**Notes on crystals of the WC type: maximum atomic spin moment and basal-plane Drude plasma energy**

Here are 9 crystals of the WC type. For each one we give the maximum atomic spin moment and basal-plane Drude plasma energy, calculated with PBEsol in VASP 6.6.1.

```
crystal	max. spin moment of an atom (μB)	basal-plane Drude plasma energy (eV)
NiCu	0.1	5.85
FeNi	2.4	5.89
NiPd	0.8	6.01
CoIr	1.5	6.31
CoPd	1.9	6.45
FePd	2.8	6.47
AuIr	0.3	6.59
CoOs	0.7	7.18
CoRu	0.9	7.23
```

- Of all crystals here, CoRu has the highest basal-plane Drude plasma energy: 7.23 eV. NiCu has the lowest basal-plane Drude plasma energy: 5.85 eV.
- In this table, the basal-plane Drude plasma energy and the maximum atomic spin moment show no clear relation.
- Compare NiCu with FeNi. The basal-plane Drude plasma energy is almost equal (5.85 eV and 5.89 eV). The maximum atomic spin moment is not: 0.1 μB for NiCu, 2.4 μB for FeNi.